The table below holds the formation energy, mean nearest-neighbour distance and density of 12 crystals that contain titanium, obtained from PET-OMat-S calculations performed in UPET.

| crystal | formation energy (eV/atom) | mean nearest-neighbour distance (Å) | density (g/cm³) |
|---|---|---|---|
| Ti4Ni3P8 (P-4m2) | -0.8057 | 2.3782 | 5.03 |
| TiNbSi3Ge (C2) | -0.4924 | 2.5708 | 5.51 |
| Ti2AlSb (Pmmm) | -0.3026 | 2.8313 | 5.69 |
| TiMoSi2 (Pmn2_1) | -0.5289 | 2.4892 | 5.72 |
| Ti6GaPb (P-6m2) | -0.1671 | 2.8899 | 6.66 |
| ZrTiMoC (P-6m2) | -0.2492 | 2.3699 | 6.83 |
| Ti3NbMn4 (Fmmm) | -0.2655 | 2.5926 | 6.98 |
| HfTiGe2 (Pmmn) | -0.4785 | 2.6678 | 8.78 |
| Hf3Ti3Cr2N8 (Immm) | -1.4403 | 2.1115 | 8.97 |
| Hf3Ti2CrN6 (Pm) | -1.5480 | 2.1516 | 10.03 |
| TiTa2Nb2N5 (R3m) | -1.0899 | 2.1797 | 10.34 |
| Ti2TaNi6Pt3 (Pmm2) | -0.5356 | 2.6023 | 12.70 |

A larger mean nearest-neighbour distance mostly goes with a higher formation energy. Ti2TaNi6Pt3 departs from this trend: its mean nearest-neighbour distance of 2.6023 Å exceeds the 2.3699 Å of ZrTiMoC, yet its formation energy of -0.5356 eV/atom is lower than the -0.2492 eV/atom of ZrTiMoC. Ti6GaPb has the highest formation energy in the table at -0.1671 eV/atom, while Hf3Ti2CrN6 has the lowest at -1.5480 eV/atom. The mean nearest-neighbour distance of Ti4Ni3P8, 2.3782 Å, is close to that of ZrTiMoC, 2.3699 Å. Their formation energies, -0.8057 eV/atom and -0.2492 eV/atom, are not.

Some of the crystals considered here are hypothetical, and calculations of this type cannot show whether they can be prepared.